Summary: band gaps of crystals that contain bromine

For 12 crystals that contain bromine I computed the band gaps with WC in PySCF. The table gives the results. The crystal structures had been relaxed with PBEsol before these calculations. Only the mean atomic mass is not a calculated quantity here, since it follows from the formula. The calculations say nothing about whether each of these crystals can actually be made. Some are known only on paper.

| crystal | structure | mean atomic mass (u) | band gap (eV) |
|---|---|---|---|
| KBr | P6_3/mmc | 59.50 | 4.285 |
| KBr | rock salt | 59.50 | 4.328 |
| KBr | CsCl type | 59.50 | 3.982 |
| LaYBr3Cl3 | P-6 | 71.73 | 3.555 |
| LaYBr3Cl3 | P3 | 71.73 | 3.628 |
| Cs2InAgBrCl5 | I4mm | 74.57 | 0.537 |
| Rb4Br3Cl | Im-3m | 77.13 | 4.171 |
| Cs2InAgBr3Cl3 | Fmm2 | 83.46 | 0.270 |
| NdBi2BrO4 | P4/mmm | 88.26 | 1.017 |
| Cs2CuAsBr6 | P4/mmm | 88.37 | 0.000 |
| LaYBr6 | P-6 | 88.41 | 3.232 |
| CsPbBrCl2 | P4/mmm | 98.18 | 1.596 |

Crystals with a higher mean atomic mass mostly have a smaller band gap. One exception is LaYBr6: its mean atomic mass is higher than that of Cs2InAgBrCl5 (88.41 u against 74.57 u), yet its band gap is larger (3.232 eV against 0.537 eV). Cs2CuAsBr6 and LaYBr6 are almost equal in mean atomic mass, at 88.37 u and 88.41 u. Their band gaps, 0.000 eV and 3.232 eV, are clearly apart. Taking the 4 crystals that contain caesium separately, I get a mean band gap of 0.601 eV. The other crystals average 3.525 eV. The largest band gap I found is that of KBr (rock salt) (4.328 eV). The smallest band gap is that of Cs2CuAsBr6 (0.000 eV).